## Films with (001) faces that contain oxygen, calculated minimum direct gap, electron affinity and ionisation energy

Below are minimum direct gap, electron affinity and ionisation energy of 6 films with (001) faces that contain oxygen. All values were calculated with HSEsol in VASP 6.6.1. Structures were relaxed beforehand with r2SCAN.

| crystal | crystal structure | film | minimum direct gap (eV) | electron affinity (eV) | ionisation energy (eV) |
|---|---|---|---|---|---|
| Ta2O5(001) | C2/c | 8.1 Å | 4.46 | 5.071 | 9.48 |
| BeO(001) | P4_2/mnm | 8.1 Å | 7.01 | 1.280 | 8.29 |
| TiO2(001) | Pnma | 13.6 Å | 4.23 | 3.597 | 7.67 |
| ScGaO3(001) | Pnma | 10.0 Å | 4.41 | 3.080 | 7.49 |
| CaTiO3(001) | Pnma | 10.7 Å | 4.18 | 3.042 | 7.22 |
| MgZnO2(001) | I4_1/amd | 6.4 Å | 4.29 | 2.694 | 5.51 |

On the whole, minimum direct gap follows ionisation energy: the higher the ionisation energy, the larger the minimum direct gap, with exceptions. One exception: the ionisation energy of Ta2O5(001) is higher than that of BeO(001), 9.48 eV against 8.29 eV, yet its minimum direct gap, 4.46 eV, is smaller than 7.01 eV. The minimum direct gap of BeO(001), 7.01 eV, is the largest in the table. That of CaTiO3(001), 4.18 eV, is the smallest.